The calculations cover 9 crystals that contain nitrogen. They were run with PBEsol in the unnamed code. The table collects the resulting density and maximum zone-centre phonon frequency without LO shift.

| crystal | structure | density (g/cm³) | max. phonon at Γ, no LO shift (cm⁻¹) |
|---|---|---|---|
| Sc3TiN4 | Pm-3m | 4.7 | 570 |
| AlIn3Sb3N | P3m1 | 5.6 | 500 |
| AlN | wurtzite | 3.3 | 712 |
| Ca2H3NO6 | P-62m | 2.8 | 3694 |
| YAlAsN | P3m1 | 4.2 | 646 |
| Sc3Al2N5 | Immm | 4.3 | 705 |
| Al2In3SbN4 | Cm | 6.0 | 653 |
| Zr2NbCN2 | P-3m1 | 7.5 | 610 |
| Hf8Mo4CN3 | P-3m1 | 12.7 | 563 |

Ca2H3NO6 has the highest maximum zone-centre phonon frequency without LO shift here, 3694 cm⁻¹. AlIn3Sb3N has the lowest, 500 cm⁻¹. A higher density usually means a lower maximum zone-centre phonon frequency without LO shift in this table. The link is a tendency, not an exact one. Al2In3SbN4 and Sc3TiN4 do not fit the tendency. Al2In3SbN4 has a higher density (6.0 g/cm³, against 4.7 g/cm³ for Sc3TiN4). Its maximum zone-centre phonon frequency without LO shift is higher all the same (653 cm⁻¹, against 570 cm⁻¹).